We calculate the minimum direct gaps of 11 crystals with the cubic perovskite structure with PBE0@PBE in GPAW and collect the values in the table below. We take the crystal structures from an earlier relaxation with r2SCAN. The mean atomic mass does not come from the calculations. It follows from the formula.

| crystal | mean atomic mass (u) | minimum direct gap (eV) |
|---|---|---|
| KCaF3 | 27 | 9.3 |
| KZnF3 | 32 | 8.7 |
| CaZrO3 | 36 | 6.4 |
| SrSnO3 | 51 | 4.6 |
| KTaO3 | 54 | 5.2 |
| BaZrO3 | 55 | 6.0 |
| HfSnO3 | 69 | 3.4 |
| LaLuO3 | 72 | 5.0 |
| CsCaBr3 | 83 | 6.6 |
| CsPbCl3 | 89 | 3.5 |
| CsPbBr3 | 116 | 3.0 |

The minimum direct gap and the mean atomic mass largely move in opposite directions. Compare CsCaBr3 with SrSnO3: CsCaBr3 has the larger minimum direct gap (6.6 eV versus 4.6 eV) but the higher mean atomic mass (83 u versus 51 u). Crystals that contain potassium (3 of them) reach a mean minimum direct gap of 7.7 eV, against 4.8 eV for the rest.